For 17 films that contain silicon I calculated the surface energy and mean nearest-neighbour distance with PET-OMat-S, using UPET. The results are in the table.

```
crystal        crystal structure    film  surface energy (J/m²)  mean nearest-neighbour distance (Å)
TiMo2Si6(001)               C222   6.5 Å                    1.9                                 2.51
NiPdSi2(001)                P2_1   9.3 Å                    0.6                                 2.39
Ru5Si3(100)                 Pbam   5.2 Å                    2.4                                 2.44
ZnSiP2(11-20)               P3m1   3.8 Å                    0.4                                 2.20
CoNiSi4(001)                C2/m  19.3 Å                    1.6                                 2.31
SiO2(100)               P4_2/mnm   8.5 Å                    1.0                                 1.74
PdPt5Si3(100)                 C2  12.3 Å                    1.3                                 2.44
TiMoSi2(010)               P-6m2   4.4 Å                    1.9                                 2.50
VReSi4(100)                 C2/m  15.3 Å                    2.2                                 2.53
TaW2Si6(100)                C2/m   7.9 Å                    2.1                                 2.57
CeFe2Si2(101)             I4/mmm  10.9 Å                    2.0                                 2.36
W3Si4Ge2(100)               Fmm2   6.9 Å                    1.8                                 2.58
Ni2RuSi6(100)             I4/mmm   7.8 Å                    1.3                                 2.33
WSiGe(100)                  I4mm   8.2 Å                    2.2                                 2.60
ZrTiSi4(010)                Amm2   3.6 Å                    1.9                                 2.47
NbNiSi(110)         half-Heusler   7.9 Å                    1.8                                 2.40
PdPtSi2(010)              Pmc2_1   6.0 Å                    1.7                                 2.38
```

Ru5Si3(100) has the highest surface energy in the table, 2.4 J/m², and ZnSiP2(11-20) has the lowest surface energy, 0.4 J/m². On the whole, the mean nearest-neighbour distance is larger where the surface energy is higher. An exception is Ru5Si3(100): its surface energy is higher than that of W3Si4Ge2(100) (2.4 J/m² against 1.8 J/m²), yet its mean nearest-neighbour distance is smaller (2.44 Å against 2.58 Å). CeFe2Si2(101) and PdPt5Si3(100) also go against the trend: CeFe2Si2(101) has the higher surface energy (2.0 J/m² against 1.3 J/m²), yet its mean nearest-neighbour distance is smaller, 2.36 Å against 2.44 Å for PdPt5Si3(100). Taking only the 3 crystals that contain palladium, I get a mean surface energy of 1.2 J/m², against 1.8 J/m² for all other entries.